# Table of surface energy and electron affinity for films that contain germanium

The following table gives surface energy and electron affinity for 15 films that contain germanium, as calculated by GPAW at the r2SCAN level.

```
crystal,crystal structure,film,surface energy (J/m²),electron affinity (eV)
CsGeBr2Cl(010),Cm,16.0 Å,0.092,3.20
GeSnSb2Te5(010),Cm,6.2 Å,0.108,3.69
GeSnSe2(110),Cmc2_1,4.2 Å,0.125,4.19
Tl2CdGeTe4(100),I-42m,8.3 Å,0.177,4.34
Ge6TeSe5(010),Cm,17.8 Å,0.305,4.21
CdGeAs2(110),I-42d,6.4 Å,0.600,4.68
Ge3Sn2C(11-20),P3m1,7.9 Å,0.770,4.35
Ca2Ge(010),Pnma,9.6 Å,0.810,2.65
GeSnO4(100),I-4m2,3.9 Å,0.868,5.10
CaGaGeH(11-20),P3m1,6.2 Å,0.885,3.73
HfGeO4(100),Cmmm,6.5 Å,0.917,6.15
Mg2Ge(110),antifluorite,6.7 Å,0.945,4.03
TiGeO4(010),Cmmm,12.9 Å,1.056,6.37
ZrGeO4(001),I4_1/a,7.9 Å,1.139,3.33
SiGeO4(001),P2_1/c,7.0 Å,1.888,3.77
```

Surface energy: maximum 1.888 J/m² for SiGeO4(001), minimum 0.092 J/m² for CsGeBr2Cl(010). No clear dependence of surface energy on electron affinity is apparent in these data. Similar electron affinity does not imply similar surface energy: GeSnSb2Te5(010) has 3.69 eV and 0.108 J/m², CaGaGeH(11-20) has 3.73 eV and 0.885 J/m².